The entries in the table are the change in volume per atom, distance to the site's neighbours and substitution energy of 11 boron-doped crystals, computed with PET-MAD-S 1.6 in UPET 0.3.1.

| crystal | crystal structure | defect | change in volume (%) | mean distance to neighbours (Å) | substitution energy (eV) |
|---|---|---|---|---|---|
| WSiC2 | R3m | B-doped, cell of 28 atoms | 0.95 | 2.0734 | 0.758 |
| TaNbCN | P3m1 | B-doped, cell of 36 atoms | 0.60 | 2.2813 | 1.073 |
| Si4Ge3Sn4C5 | Pm | B-doped, cell of 32 atoms | 0.99 | 2.1522 | -0.766 |
| VSiC2 | P3m1 | B-doped, cell of 32 atoms | -2.13 | 1.7706 | 1.726 |
| Cu2SiS3 | Cc | B-doped, cell of 36 atoms | -2.13 | 1.9705 | 0.598 |
| Si3Ge5Sn2 | I-4m2 | B-doped, cell of 30 atoms | -2.74 | 2.1717 | 0.989 |
| NbSi4C5 | Imm2 | B-doped, cell of 50 atoms | 0.96 | 1.9500 | 1.249 |
| Hf2Ti4C3N3 | C2 | B-doped, cell of 36 atoms | 0.90 | 2.2255 | 2.915 |
| TaSiC2 | P6_3mc | B-doped, cell of 32 atoms | -1.67 | 1.8104 | 1.493 |
| Nb5C2N3 | P-6m2 | B-doped, cell of 40 atoms | 0.56 | 2.2747 | 1.011 |
| Ge | P6_3/mmc | B-doped, cell of 32 atoms | -3.42 | 2.1669 | 0.805 |

For these crystals, the substitution energy and the distance to the site's neighbours appear to be unrelated. Among the entries, 3 crystals contain germanium. Their substitution energy averages 0.343 eV, while the others average 1.353 eV.

The defect energies refer to atoms exchanged with the pure elements, and the defects themselves are neutral.